Listed below are the volume per atom and density of states near the Fermi level of 8 crystals of space group P4/mmm that contain ruthenium, as calculated with PBE in SIESTA. Unlike the other columns, the mean atomic mass was not calculated but taken from the formula.

| crystal | mean atomic mass (u) | volume per atom (Å³) | DOS within 0.2 eV of the Fermi level (states/eV per atom) |
|---|---|---|---|
| NiRuSi4 | 45.4 | 14.456 | 0.36 |
| Al4CuRu | 45.4 | 17.094 | 0.35 |
| KRu2BiO6 | 54.6 | 12.456 | 0.58 |
| Al5RuW2 | 75.5 | 15.156 | 0.57 |
| Ru2Pb2O5 | 77.4 | 14.008 | 0.78 |
| TiGaRu2 | 79.9 | 14.282 | 0.64 |
| Al2CuIrRu2 | 85.3 | 13.456 | 1.03 |
| RuMo | 98.5 | 14.834 | 1.09 |

Across the table, a higher density of states near the Fermi level is mostly found in crystals whose mean atomic mass is higher. For Al5RuW2 and KRu2BiO6 the tendency is reversed: mean atomic mass 75.5 u against 54.6 u, density of states near the Fermi level 0.57 states/eV per atom against 0.58 states/eV per atom, so Al5RuW2 has the higher mean atomic mass but the lower density of states near the Fermi level. At the top end of the density of states near the Fermi level range stands RuMo with 1.09 states/eV per atom. The bottom end is Al4CuRu with 0.35 states/eV per atom. Volumes from PBE are usually a little larger than measured ones, which makes the densities slightly too low.